**Calculated maximum shift of a host atom, maximum gap near the Fermi level and outward shift of the neighbours for point defects in crystals that contain boron**

For 13 point defects in crystals that contain boron, the table gives the maximum shift of a host atom, maximum gap near the Fermi level and outward shift of the neighbours as calculated with PBE using the unnamed plane-wave code.

| crystal | crystal structure | defect | max. shift of a host atom (Å) | max. gap near the Fermi level (eV) | mean outward shift of neighbours (Å) |
|---|---|---|---|---|---|
| AlGaBAs3 | P3m1 | Al-on-Ga antisite, cell of 24 atoms | 0.01 | 0.21 | −0.003 |
| BAs | zinc blende | B vacancy, cell of 53 atoms | 0.03 | 0.69 | −0.026 |
| AlB2P3 | Cmc2_1 | B vacancy, cell of 71 atoms | 0.11 | 0.80 | 0.002 |
| BN | wurtzite | N vacancy, cell of 47 atoms | 0.11 | 3.58 | 0.026 |
| RbBe2BO3F2 | R32 | B vacancy, cell of 35 atoms | 0.12 | 4.58 | 0.119 |
| InBO3 | R-3c | In vacancy, cell of 39 atoms | 0.16 | 2.68 | 0.138 |
| BP | zinc blende | P-on-B antisite, cell of 54 atoms | 0.22 | 0.87 | 0.218 |
| Ca3BAsO3 | P6_3/mmc | Ca vacancy (6-fold site), cell of 47 atoms | 0.22 | 2.21 | 0.127 |
| BPO4 | I-4 | B vacancy, cell of 47 atoms | 0.22 | 6.11 | 0.147 |
| GaBO3 | R-3c | B-on-Ga antisite, cell of 40 atoms | 0.22 | 3.40 | −0.054 |
| AlGa3B2P6 | Cm | Ga-on-B antisite, cell of 36 atoms | 0.30 | 0.96 | 0.275 |
| GaB5As6 | Cm | B vacancy (site 3 of 5), cell of 35 atoms | 0.39 | 0.34 | −0.067 |
| B3BiO6 | C2 | O vacancy (site 2 of 3), cell of 29 atoms | 0.55 | 2.84 | −0.076 |

Across these crystals, the outward shift of the neighbours gives no clear guide to the maximum gap near the Fermi level.